A table of elastic constant C44 and elastic constant C33 for crystals that contain lead

I calculated the elastic constant C44 and elastic constant C33 of 11 crystals that contain lead with PBEsol. The program used was GPAW. The results are collected in the table. The mean atomic mass follows from the formula alone. No calculation was needed for it.

```
crystal             C44 (GPa)  C33 (GPa)  mean atomic mass (u)
BaZr2PbO6 (P4/mmm)         71     318.86                 62.30
GePbC2 (P-4m2)            117     224.86                 75.96
SrPbO2 (P4/mmm)            40     188.19                 81.70
CuPbO2 (P4/mmm)            36     134.58                 75.69
MgPb2SeS2 (I4/mmm)          6     121.79                 96.97
SnPb2Se3 (P-3m1)           49      77.54                128.34
MgPbP2 (I-42d)             32      73.56                 73.36
SnPb2Te2S (P-3m1)          49      70.83                136.73
InCuPb2 (P4/mmm)           14      66.59                148.19
Cs2SnPbI6 (P4/mmm)          4      44.18                135.31
Rb2SnPbI6 (P4/mmm)          3      44.11                125.82
```

The elastic constant C33 and the elastic constant C44 seem to rise together. There may be exceptions to this. One exception can be seen when MgPb2SeS2 is compared with SnPb2Te2S. MgPb2SeS2 has the higher elastic constant C33, 121.79 GPa against 70.83 GPa. But its elastic constant C44 is lower, 6 GPa against 49 GPa. The table spans values of the elastic constant C44 from 3 GPa to 117 GPa. The top value is found for GePbC2. The bottom value is found for Rb2SnPbI6.